The following maximum atomic spin moment and maximum gap near the Fermi level of 16 point defects in crystals that contain vanadium were calculated with the unnamed code at the r2SCAN level.

| crystal | crystal structure | defect | max. spin moment of an atom (μB) | max. gap near the Fermi level (eV) |
|---|---|---|---|---|
| YVO4 | I4_1/a | Ti-doped, cell of 24 atoms | 0.189 | 2.93 |
| LaVO4 | P2_1/c | Ti-doped, cell of 24 atoms | 0.622 | 2.89 |
| LuVO4 | I4_1/amd | Lu vacancy, cell of 35 atoms | 0.364 | 2.88 |
| ScVO4 | I4_1/a | 25% Pb | 0.221 | 2.40 |
| Mg2VO3 | Immm | O vacancy (site 2 of 2), cell of 47 atoms | 2.287 | 2.15 |
| CaV2O5 | Pmmn | 12.5% Nb | 0.923 | 1.54 |
| BiVO4 | I4_1/a | middle pair of Cl dopants, cell of 24 atoms | 0.700 | 1.45 |
| V2O5 | Pmmn | Ge-doped, cell of 28 atoms | 0.783 | 1.45 |
| ScV2AgO7 | C2 | O vacancy (site 3 of 4), cell of 32 atoms | 0.759 | 1.37 |
| HfVO4 | P2_1 | O vacancy (site 1 of 4), cell of 23 atoms | 1.442 | 1.37 |
| CsVBr3 | P6_3/mmc | V vacancy, cell of 29 atoms | 2.416 | 1.23 |
| Ca2VO3 | C2/m | Ti-doped, cell of 48 atoms | 2.315 | 0.64 |
| NbVO5 | Cc | Cu interstitial, cell of 29 atoms | 0.612 | 0.64 |
| VCr2AlO6 | R3 | Si-doped, cell of 40 atoms | 2.482 | 0.61 |
| Ta2VO6 | P4_2/mnm | Sb-doped, cell of 36 atoms | 2.006 | 0.45 |
| LiVMnO4 | Cmcm | 12.5% N | 3.647 | 0.44 |

The maximum gap near the Fermi level tends to run against the maximum atomic spin moment: a larger maximum atomic spin moment usually comes with a smaller maximum gap near the Fermi level. Compare the O vacancy in Mg2VO3 with the Cu interstitial in NbVO5: the maximum atomic spin moment is 2.287 μB against 0.612 μB, while the maximum gap near the Fermi level is 2.15 eV against 0.64 eV, so the maximum gap near the Fermi level of the O vacancy in Mg2VO3 is larger despite its larger maximum atomic spin moment.